### Films with (010) faces: calculated electron affinity and ionisation energy

The following values of electron affinity and ionisation energy were obtained from HSE06@PBE calculations in GPAW 26.7.0 for 10 films with (010) faces. The crystal structures had been relaxed with PBEsol before these calculations.

```
crystal	crystal structure	film	electron affinity (eV)	ionisation energy (eV)
Si2Ge2H(010)	–	13 Å, H-capped, H at the surface	3.626	4.671
GeSnO4(010)	P2_1/c	4.9 Å	6.066	8.839
Al2GaP2N(010)	–	12 Å, N at the surface	3.724	5.222
Ga3InAs2P2(010)	Cm	6.0 Å	4.585	5.520
MgCdSnO4(010)	–	10 Å, Mg at the surface	5.039	7.753
Ta2O5(010)	Cmmm	13.0 Å	4.027	6.816
GaAlP2(010)	Pmc2_1	13.3 Å	3.502	5.877
BaSnS2(010)	–	12 Å, Ba at the surface	1.678	4.112
GaIn2AsP2(010)	Imm2	12.3 Å	3.766	5.343
AlGaInP3(010)	Cm	5.9 Å	4.699	5.900
```

The table shows a tendency for the ionisation energy to be higher in crystals whose electron affinity is larger. The tendency does not hold for every pair. For Al2GaP2N(010), the electron affinity is larger than for GaAlP2(010) (3.724 eV and 3.502 eV), but the ionisation energy is lower (5.222 eV and 5.877 eV). The ionisation energy ranges from 4.112 eV for BaSnS2(010) to 8.839 eV for GeSnO4(010).